Table of lattice parameter c and Fermi velocity, crystals of the NiAs type

This table holds lattice parameter c and Fermi velocity for 12 crystals of the NiAs type, all calculated in SIESTA 5.4.2 at the WC level.

| crystal | c (Å) | mean Fermi velocity (×10⁵ m/s) |
|---|---|---|
| HgTe | 6.968 | 6.331 |
| InSn | 6.480 | 10.406 |
| TiAs | 6.102 | 2.961 |
| GaSn | 5.862 | 11.134 |
| SiGe | 5.793 | 11.364 |
| RhSn | 5.705 | 7.563 |
| RhBi | 5.661 | 6.062 |
| AlSn | 5.553 | 10.701 |
| PtTe | 5.538 | 6.675 |
| ZrN | 5.468 | 4.758 |
| NiTe | 5.237 | 4.648 |
| CuBi | 5.070 | 8.528 |

Within these crystals, lattice parameter c says little about Fermi velocity. Fermi velocity ranges from 2.961 ×10⁵ m/s for TiAs to 11.364 ×10⁵ m/s for SiGe.